**Band gaps of crystals of space group R-3m: calculated values**

I calculated the band gaps of 10 crystals of space group R-3m with rev-vdW-DF2, using CP2K, and the values are collected below. The geometries used here had been relaxed with PBEsol in advance. The mean atomic mass requires no calculation beyond the formula itself.

| crystal | mean atomic mass (u) | band gap (eV) |
|---|---|---|
| Ta5Nb3C8 | 79.97 | 0.000 |
| MgSiN2 | 20.10 | 4.277 |
| Ni3Sn2S2 | 68.23 | 0.000 |
| MgSnN2 | 42.76 | 1.933 |
| NaSn2As2 | 82.05 | 0.000 |
| NiPdSi4 | 46.24 | 0.000 |
| YScGa2N4 | 41.17 | 1.344 |
| YAlGa2N4 | 38.92 | 0.982 |
| Ta5W3C8 | 97.02 | 0.000 |
| Zr4HfO10 | 46.89 | 3.485 |

In general, where the mean atomic mass is higher, the band gap tends to be smaller. One exception is Zr4HfO10: its mean atomic mass is higher than that of YAlGa2N4 (46.89 u against 38.92 u), yet its band gap is larger (3.485 eV against 0.982 eV). The mean atomic mass hardly separates NiPdSi4 (46.24 u) from Zr4HfO10 (46.89 u), but the band gap does, at 0.000 eV and 3.485 eV.